## Table of minimum direct gaps for crystals that contain phosphorus

The minimum direct gaps shown for these 11 crystals that contain phosphorus come from GLLB-SC calculations run in GPAW 26.7.0. The crystal structures were relaxed with PBEsol beforehand. The column of mean atomic mass is taken from the formula of each crystal.

| crystal | minimum direct gap (eV) | mean atomic mass (u) |
|---|---|---|
| B2PN (R3m) | 1.5 | 17 |
| AlPO4 (P-42_1m) | 6.6 | 20 |
| VPO5 (C2/m) | 3.5 | 23 |
| Mg3P2 (Pn-3m) | 2.6 | 27 |
| Si3P4 (P31c) | 1.6 | 30 |
| Al2AsP (P3m1) | 3.3 | 40 |
| Cs2PNO6 (Pm) | 6.1 | 41 |
| Al3Ga2InP6 (Pm) | 2.6 | 43 |
| CsTlP2S6 (Imm2) | 3.3 | 59 |
| OsP4 (P2_1/c) | 1.6 | 63 |
| AlIn3AsP3 (Aem2) | 1.9 | 67 |

Sorting the table by mean atomic mass leaves the minimum direct gap without a clear pattern.